### A comparison of volumes per atom across crystals of space group P6_3/mmc that contain tellurium

Calculations with PBEsol, performed in VASP, provide the volumes per atom of the 8 crystals of space group P6_3/mmc that contain tellurium gathered in the following table. The mean atomic mass is not a result of the calculations but follows directly from the chemical formula.

```
crystal  volume per atom (Å³)  mean atomic mass (u)
CdTe                    32.94                 120.0
HgTe                    33.98                 164.1
BaTe                    52.15                 132.5
SnTe2                   30.28                 124.6
MoTe2                   24.66                 117.0
BiTe                    40.22                 168.3
PbTe                    41.49                 167.4
BeTe                    24.93                  68.3
```

A higher mean atomic mass generally goes along with a larger volume per atom in this set. An example of an exception is provided by BiTe and BaTe. The mean atomic mass is higher for BiTe (168.3 u) than for BaTe (132.5 u), but the volume per atom is smaller for BiTe, at 40.22 Å³ against 52.15 Å³. At one end of the range stands BaTe, with a volume per atom of 52.15 Å³, and at the other MoTe2, with 24.66 Å³.